Calculations with r2SCAN in the unnamed code gave the maximum zone-centre phonon frequency without LO shift, formation energy, density of states near the Fermi level and minimum optical phonon frequency for 6 crystals that contain cadmium, which are tabulated below.

```
crystal	max. phonon at Γ, no LO shift (cm⁻¹)	formation energy (eV/atom)	DOS within 0.2 eV of the Fermi level (states/eV per atom)	min. optical phonon at Γ (cm⁻¹)
Cd2Si (antifluorite)	177	0.207	0.2	101.24
CdSnS2 (P4/mmm)	189	-0.549	0.2	37.64
NaCdSi (P4/nmm)	251	0.088	0.4	82.87
ZrCdO3 (cubic perovskite)	624	-2.368	0.2	-224.50
ZnCdSn2O4 (P4/mmm)	274	-0.904	0.2	-363.24
MgCdPb2Sb4 (I-4)	255	-0.068	0.0	31.75
```

Of the crystals listed, Cd2Si had the highest formation energy (0.207 eV/atom) and ZrCdO3 the lowest (−2.368 eV/atom). In general, a higher formation energy went together with a higher minimum optical phonon frequency, although not in every case. The tendency did not hold for ZnCdSn2O4 compared with ZrCdO3: with a higher formation energy (−0.904 eV/atom against −2.368 eV/atom), ZnCdSn2O4 had a lower minimum optical phonon frequency, −363.24 cm⁻¹ against −224.50 cm⁻¹. Where a negative frequency appeared in the table, it represented an imaginary mode, and the corresponding structure was therefore taken as not stable in this form.